Calculated mean nearest-neighbour distance, density and formation energy of crystals of space group R3m

We calculated the mean nearest-neighbour distance, density and formation energy of 7 crystals of space group R3m with PBE+D3(BJ), using VASP, and collected the results in the table below. The mean atomic mass in the table comes straight from the formula, not from the calculations.

\begin{tabular}{lrrrr}
\hline
crystal & mean atomic mass (u) & mean nearest-neighbour distance (Å) & density (g/cm³) & formation energy (eV/atom) \\
\hline
GaAgTeSe & 96 & 2.570 & 6.4 & -0.003 \\
Hg2PI & 140 & 2.614 & 7.3 & -0.091 \\
Hg2PCl & 117 & 2.554 & 6.8 & -0.112 \\
Hg2PBr & 128 & 2.578 & 7.1 & -0.113 \\
HgPCl & 89 & 2.270 & 5.4 & -0.122 \\
MgSnAs2 & 73 & 2.576 & 4.4 & -0.215 \\
LaAgTeSe & 113 & 2.883 & 6.8 & -1.090 \\
\hline
\end{tabular}

Broadly speaking, the crystals whose mean atomic mass is higher are also the ones whose density is higher. For the series Hg2PCl 6.8 g/cm³, Hg2PBr 7.1 g/cm³, Hg2PI 7.3 g/cm³, replacing the element with the next one down the group raises the density every time. Of all the crystals listed, Hg2PI has the highest density at 7.3 g/cm³, while MgSnAs2 has the lowest at 4.4 g/cm³.